**Computed values of volume per atom and density of states near the Fermi level in crystals that contain carbon**

VASP 6.6.1 was used with PBE to calculate volume per atom and density of states near the Fermi level. The calculations cover 9 crystals that contain carbon. The table below gives the results. Calculations with PBE usually overestimate volumes slightly. The corresponding densities are slightly lower than measured.

\begin{tabular}{lrrr}
\hline
crystal & structure & volume per atom (Å³) & DOS within 0.2 eV of the Fermi level (states/eV per atom) \\
\hline
TaNbCN & Imm2 & 11.24 & 0.5 \\
K2Zn2CO & P-6m2 & 19.35 & 0.3 \\
V3WC4 & Pm-3m & 9.44 & 0.6 \\
Zr2NbCN2 & P-3m1 & 11.95 & 0.3 \\
GeSnC8 & R3m & 8.86 & 0.1 \\
MgPbB4C4 & P2/m & 11.15 & 0.1 \\
Si3Ge4C & Pm & 19.15 & 0.1 \\
Hf2TaC2N & P3m1 & 11.87 & 0.3 \\
HfTaWC3 & I4mm & 11.33 & 0.3 \\
\hline
\end{tabular}

Knowing the density of states near the Fermi level of a crystal in this table says little about its volume per atom.